The maximum shift of a host atom and outward shift of the neighbours in this table came from PBE+D3(BJ) calculations run in VASP 6.6.1, one for each of the 6 selenium vacancies.

\begin{tabular}{lrrrr}
\hline
crystal & crystal structure & defect & max. shift of a host atom (Å) & mean outward shift of neighbours (Å) \\
\hline
In2SeS & R3m & Se vacancy, cell of 27 atoms & 0.4 & -0.3 \\
W3MoSeS7 & P3m1 & Se vacancy, cell of 47 atoms & 0.1 & -0.1 \\
Mo4TeSe4S3 & Cm & Se vacancy (site 4 of 4), cell of 23 atoms & 0.0 & 0.0 \\
PtSnSeS3 & P3m1 & Se vacancy, cell of 23 atoms & 0.6 & 0.0 \\
Hf4Se7S & Cm & Se vacancy (site 2 of 7), cell of 23 atoms & 0.1 & 0.1 \\
NbSeS & P-6m2 & Se vacancy, cell of 23 atoms & 0.3 & 0.2 \\
\hline
\end{tabular}

For maximum shift of a host atom, the range ran from 0.0 Å for the Se vacancy in Mo4TeSe4S3 up to 0.6 Å for the Se vacancy in PtSnSeS3. Between maximum shift of a host atom and outward shift of the neighbours we found no clear relation in this table.